## Work function, surface energy, net spin moment per atom and density of states near the Fermi level of films with (110) faces that contain palladium

Listed below are 11 films with (110) faces that contain palladium together with their work function, surface energy, net spin moment per atom and density of states near the Fermi level, each obtained from a PBEsol calculation in GPAW 26.7.0.

| crystal | crystal structure | film | work function (eV) | surface energy (J/m²) | net moment per atom (μB) | DOS within 0.2 eV of the Fermi level (states/eV per atom) |
|---|---|---|---|---|---|---|
| Co5Pd(110) | P4/mmm | 7.2 Å | 4.8 | 2.55 | 1.5 | 1.2 |
| Co2Pd(110) | I4/mmm | 7.4 Å | 4.9 | 2.33 | 1.3 | 1.1 |
| FeCoPd(110) | I4mm | 5.8 Å | 4.9 | 2.23 | 1.7 | 1.1 |
| Mn2CoPd(110) | P4/mmm | 4.1 Å | 4.8 | 2.15 | 2.3 | 1.1 |
| Co3Pd(110) | Pmmm | 6.2 Å | 5.1 | 2.14 | 1.4 | 1.1 |
| Fe3Pd(110) | Fm-3m | 4.1 Å | 4.7 | 2.11 | 2.3 | 1.0 |
| Fe2PdPt(110) | Pmmm | 4.3 Å | 5.0 | 1.99 | 1.7 | 0.9 |
| Ni3Pd(110) | Pmmm | 4.1 Å | 5.2 | 1.99 | 0.6 | 1.9 |
| MnCoNiPd(110) | Pmm2 | 6.4 Å | 4.9 | 1.98 | 1.6 | 1.0 |
| Mn2PdPt(110) | Pmmm | 4.4 Å | 4.6 | 1.60 | 2.3 | 0.5 |
| MnPd(110) | CsCl type | 17.4 Å | 4.6 | 1.56 | 2.2 | 0.5 |

Averaged over the 4 crystals that contain manganese, the net spin moment per atom is 2.1 μB. For the remaining crystals the average is 1.5 μB. As a rule, though not without exceptions, the crystals with a larger work function are those with a smaller net spin moment per atom. FeCoPd(110) and Co5Pd(110) illustrate an exception: the work function of FeCoPd(110) (4.9 eV) is larger than that of Co5Pd(110) (4.8 eV), but the net spin moment per atom of FeCoPd(110) (1.7 μB) is larger than that of Co5Pd(110) (1.5 μB). Mn2CoPd(110) and MnPd(110) also run against the tendency, in that the larger work function belongs to Mn2CoPd(110) (4.8 eV, against 4.6 eV for MnPd(110)), while the net spin moment per atom of Mn2CoPd(110), 2.3 μB, is larger than the 2.2 μB found for MnPd(110).